## Crystals with the half-Heusler structure: formation energy, Debye temperature and elastic constant C12

Calculated with PET-OMAD-S in UPET: formation energy, Debye temperature and elastic constant C12 of 18 crystals with the half-Heusler structure.

```
crystal  formation energy (eV/atom)  elastic Debye temperature (K)  C12 (GPa)
RuWSi                         −0.11                            321        205
LiMgSn                        −0.13                            212         27
CaAuSb                        −0.83                            227         44
ZrPdSn                        −0.83                            298         94
LiAlSi                        −0.21                            642         37
AlCuAg                         0.11                            153         88
NbRhPb                        −0.16                            247        112
TiIrSb                        −0.78                            261        153
TiInAu                        −0.30                            281         95
LiAlGe                        −0.30                            458         33
NbRhGe                        −0.60                            387        148
LiInSn                        −0.24                            205         30
HfPdSn                        −0.76                            267        106
YAuPb                         −0.73                            200         57
CaAuAs                        −0.71                            171         57
CaAuBi                        −0.74                            194         39
LiInGe                        −0.26                            293         28
ZrAlAu                        −0.59                            319         98
```

Across these crystals, Debye temperature does not follow elastic constant C12 in any clear way. Of the crystals listed, 5 contain lithium. For them the elastic constant C12 averages 31 GPa. The remaining crystals average 100 GPa. Of all entries, RuWSi shows the highest elastic constant C12 (205 GPa) and LiMgSn the lowest (27 GPa). Only one element changes in the series CaAuAs 57 GPa, CaAuSb 44 GPa, CaAuBi 39 GPa. The elastic constant C12 falls at every step down the group.